Crystals of three elements: band gaps

For 11 crystals of three elements, the table gives band gaps. The values come from PBE0@PBE calculations run in GPAW. Before these calculations, all structures had been relaxed with PBEsol. The column of mean atomic mass is taken from the formulas alone.

```
crystal            mean atomic mass (u)  band gap (eV)
ZrHfO4 (I4_1/a)                      56          6.985
Si3GeO8 (P2/m)                       24          6.666
YNbO4 (P4/nbm)                       41          6.360
Si3SnO8 (Immm)                       28          6.312
SrCaO2 (Pnma)                        40          5.503
Al2InN3 (Cmc2_1)                     35          4.136
KYS2 (R-3m)                          48          4.065
Zn3Sb2O8 (P2_1/c)                    44          3.510
MgCdSe2 (P3m1)                       74          2.938
GaAlAs2 (F-43m)                      62          2.287
Pb3Te2S (I4/mmm)                    151          1.192
```

The largest band gap in the table belongs to ZrHfO4, at 6.985 eV, and the smallest to Pb3Te2S, at 1.192 eV. Crystals with a higher mean atomic mass mostly have a smaller band gap. Compare ZrHfO4 with Al2InN3. ZrHfO4 has the higher mean atomic mass, 56 u against 35 u, and still its band gap of 6.985 eV is larger than the 4.136 eV of Al2InN3. Averaged over the 6 crystals that contain oxygen, the band gap is 5.889 eV. The remaining crystals average 2.924 eV.